Calculated mean nearest-neighbour distance, effective hole mass and effective electron mass of crystals that contain copper

For 7 crystals that contain copper I computed mean nearest-neighbour distance, effective hole mass and effective electron mass at the PBEsol level in Quantum ESPRESSO. The table gives the values.

| crystal | structure | mean nearest-neighbour distance (Å) | hole mass (mₑ) | electron mass (mₑ) |
|---|---|---|---|---|
| Ga2CuPS2 | I-4m2 | 2.295 | 0.3 | 0.12 |
| CsNa2CuTe2 | P4mm | 2.878 | 0.4 | 0.13 |
| BaCuTeF | P4/nmm | 2.645 | 0.5 | 0.32 |
| CuCSN | R3m | 1.469 | 0.6 | 1.31 |
| BaCuSF | P4/nmm | 2.496 | 0.9 | 0.49 |
| NbCuO3 | R-3c | 1.962 | 2.0 | 0.51 |
| NbCuO3 | R3c | 1.949 | 2.2 | 0.69 |

In most cases a larger effective electron mass goes along with a smaller mean nearest-neighbour distance. BaCuTeF and Ga2CuPS2 are an exception. BaCuTeF has the larger effective electron mass (0.32 mₑ against 0.12 mₑ). Yet its mean nearest-neighbour distance is larger, at 2.645 Å against 2.295 Å. The largest mean nearest-neighbour distance in the table belongs to CsNa2CuTe2 (2.878 Å), the smallest to CuCSN (1.469 Å).